**Table of volume per atom, formation energy and density for crystals of space group P3m1 that contain carbon**

The table lists volume per atom, formation energy and density for 9 crystals of space group P3m1 that contain carbon, calculated with vdW-DF-cx in SIESTA.

\begin{tabular}{lrrr}
\hline
crystal & volume per atom (Å³) & formation energy (eV/atom) & density (g/cm³) \\
\hline
HfTiCN & 10.96 & -1.409 & 9.56 \\
ZrHf2TiC2N2 & 11.60 & -1.439 & 9.81 \\
Ti3Al2W3C4 & 12.18 & -0.594 & 9.06 \\
ZrHfCN & 12.24 & -1.486 & 10.03 \\
Si4GeC3 & 13.48 & 0.053 & 3.40 \\
Zr3Al2W3C4 & 13.66 & -0.506 & 9.39 \\
NbSi3Ge2C2 & 14.72 & 0.148 & 4.88 \\
HfSi3Ge2C2 & 15.19 & 0.067 & 5.90 \\
GeSn4C3 & 19.32 & 0.797 & 6.27 \\
\hline
\end{tabular}

In general, where the volume per atom is larger, the formation energy is higher too. ZrHfCN and HfTiCN deviate from this tendency. ZrHfCN has the larger volume per atom of the two (12.24 Å³ against 10.96 Å³), yet its formation energy is lower than that of HfTiCN (-1.486 eV/atom against -1.409 eV/atom). Of all entries, GeSn4C3 has the largest volume per atom, 19.32 Å³, and HfTiCN the smallest, 10.96 Å³.